Below you will find 7 crystals that contain gallium. Their effective hole mass and band gap were calculated with LDA, and CP2K was the program used. These calculations start from structures that had already been relaxed with HSE06.

```
crystal      structure  hole mass (mₑ)  band gap (eV)
Al5Ga3As4P4         Cm           0.280            0.4
Ga2In3P5         I-4m2           0.121            0.6
GaAlSb2          I-42d           0.093            0.6
Ga4InP5            R3m           0.209            0.8
Zn2GaNO2        Cmc2_1           0.448            1.1
La2GaAg3O6        C2/m           1.538            1.9
La2ScGaO6         C2/m           1.231            3.9
```

Next, compare effective hole mass and band gap. In this table, a larger effective hole mass usually goes along with a larger band gap. Not every pair follows it. Compare Al5Ga3As4P4 and Ga2In3P5: the effective hole mass of Al5Ga3As4P4 is 0.280 mₑ, that of Ga2In3P5 is 0.121 mₑ, but for the band gap we find 0.4 eV for Al5Ga3As4P4 and 0.6 eV for Ga2In3P5, so the band gap of Al5Ga3As4P4 is smaller.

A quick scan shows that the band gap ranges from 0.4 eV for Al5Ga3As4P4 up to 3.9 eV for La2ScGaO6. On average, the band gap is 2.3 eV for the 3 crystals that contain oxygen and 0.6 eV for the remaining ones.